## Calculated transverse speed of sound and bulk modulus of crystals that contain arsenic

For 12 crystals that contain arsenic we calculated the transverse speed of sound and bulk modulus with PET-OMAD-S, using UPET. The results are collected in the table below. Unlike the other columns, the mean atomic mass is obtained from the formula rather than from the calculations.

```
crystal          structure  transverse speed of sound (km/s)  mean atomic mass (u)  bulk modulus (GPa)
Al7InAs3P5              Cm                               3.4                  42.7                  74
Nb2WMoAs4             Pmm2                               3.1                  95.7                 174
WSiAs               P4/nmm                               2.7                  95.6                 178
Al3SbAs3P               Pm                               2.6                  57.3                  53
Al2Ga2In4Sb3As5         Cm                               2.2                  87.0                  52
Sn4Sb3As             Pm-3m                               1.9                 114.4                  58
In2SbAs                R3m                               2.0                 106.6                  45
Ga2In5As7              R3m                               2.2                  88.4                  54
In4SbAs3             I-42m                               2.1                 100.7                  51
In4AsN3              P-43m                               2.3                  72.0                 101
SrAl2As2          P6_3/mmc                               3.2                  58.3                  56
GaInBAs3              P3m1                               2.4                  70.0                  71
```

Broadly speaking, the transverse speed of sound and the mean atomic mass move in opposite directions: where the former is higher, the latter is usually lower. Nb2WMoAs4 and In4AsN3 depart from this pattern: with 3.1 km/s against 2.3 km/s, Nb2WMoAs4 has the higher transverse speed of sound, yet its mean atomic mass of 95.7 u is higher than the 72.0 u found for In4AsN3. Another departure from the tendency concerns WSiAs and Al2Ga2In4Sb3As5, with transverse speed of sound values of 2.7 km/s and 2.2 km/s and mean atomic mass values of 95.6 u and 87.0 u, respectively, so that the higher transverse speed of sound is here accompanied by the higher mean atomic mass. Averaged over the 5 crystals that contain antimony, the transverse speed of sound is 2.2 km/s. For the other crystals the mean is 2.8 km/s. The calculations say nothing about the synthesisability of these crystals, some of which have been proposed only on paper.